## Comparing shear modulus and elastic constant C44 in crystals of space group P4/mmm that contain nickel

Each row of the table is one of 12 crystals of space group P4/mmm that contain nickel, and the columns give the shear modulus and elastic constant C44. These numbers were not measured but calculated, with PET-OMat-S in UPET.

```
crystal    shear modulus (GPa)  C44 (GPa)
Al3Ni5Ge2                 26.4      18.32
HfNiSi2                   54.0      60.45
TiNiSi2                   51.5      60.49
ZrNiSi2                   55.1      63.59
Ba2FeNiO6                 57.1      65.09
Mn2CdNi                   43.2      71.14
Fe5Co4Ni                  54.2     113.72
Ni3Pd                     76.3     114.14
Al4Ni5Cu                  56.5     116.63
MnCoNi6                   91.1     129.70
FeCoNiPt                  91.6     132.53
NiRu                     108.0     170.00
```

There is a tendency in the table: where the elastic constant C44 is higher, the shear modulus is usually higher as well. It is a tendency, not a strict law, so some crystals may not follow it. We can see an exception when we compare Mn2CdNi with HfNiSi2. Mn2CdNi has the higher elastic constant C44 (71.14 GPa against 60.45 GPa), and yet its shear modulus of 43.2 GPa is lower than the 54.0 GPa of HfNiSi2. Likewise, Fe5Co4Ni and Ba2FeNiO6 do not fit the tendency. The elastic constant C44 of Fe5Co4Ni (113.72 GPa) is higher than that of Ba2FeNiO6 (65.09 GPa), while the shear modulus of Fe5Co4Ni (54.2 GPa) is lower than the shear modulus of Ba2FeNiO6 (57.1 GPa). We might expect a steady trend when one element moves down its group. In TiNiSi2 60.49 GPa, ZrNiSi2 63.59 GPa, HfNiSi2 60.45 GPa, however, the elastic constant C44 goes up at some steps and down at others.